# Density of states near the Fermi level, electron–phonon coupling constant and Young's modulus of crystals of space group Cmmm

I calculated the density of states near the Fermi level, electron–phonon coupling constant and Young's modulus of 11 crystals of space group Cmmm with PBEsol, running the unnamed code, and set out the values in the table below. Unlike the other columns, the mean atomic mass requires no calculation of the kind described here, since it is fixed by the formula.

```
crystal	DOS within 0.2 eV of the Fermi level (states/eV per atom)	electron–phonon coupling λ	mean atomic mass (u)	Young's modulus (GPa)
Zr3HfN4	0.3	0.69	64	403.45
NbMoSi4	0.3	0.22	50	378.26
TaWSi2Ge2	0.2	0.23	94	377.27
Y3HfN4	0.1	0.31	63	354.27
NbWMo2	0.4	0.25	117	306.63
HfTaMo4	0.5	0.22	124	278.18
HfTiC	0.6	0.31	79	277.14
TaAl6W	0.4	0.67	66	240.40
TiNbMo2	1.0	0.65	83	185.13
TiMo	1.1	0.77	72	140.66
In3Ni2Au	0.5	0.27	110	119.31
```

I find that Young's modulus and density of states near the Fermi level tend to move in opposite directions: where the Young's modulus is higher, the density of states near the Fermi level is usually lower. Consider Zr3HfN4 and Y3HfN4. The Young's modulus is 403.45 GPa for Zr3HfN4 and 354.27 GPa for Y3HfN4, so Zr3HfN4 has the higher Young's modulus. Its density of states near the Fermi level, however, is higher: 0.3 states/eV per atom, as against 0.1 states/eV per atom.

I have separated the 3 crystals that contain titanium from the rest. Their mean density of states near the Fermi level is 0.9 states/eV per atom, against 0.3 states/eV per atom for the others. The density of states near the Fermi level ranges from 0.1 states/eV per atom for Y3HfN4 to 1.1 states/eV per atom for TiMo.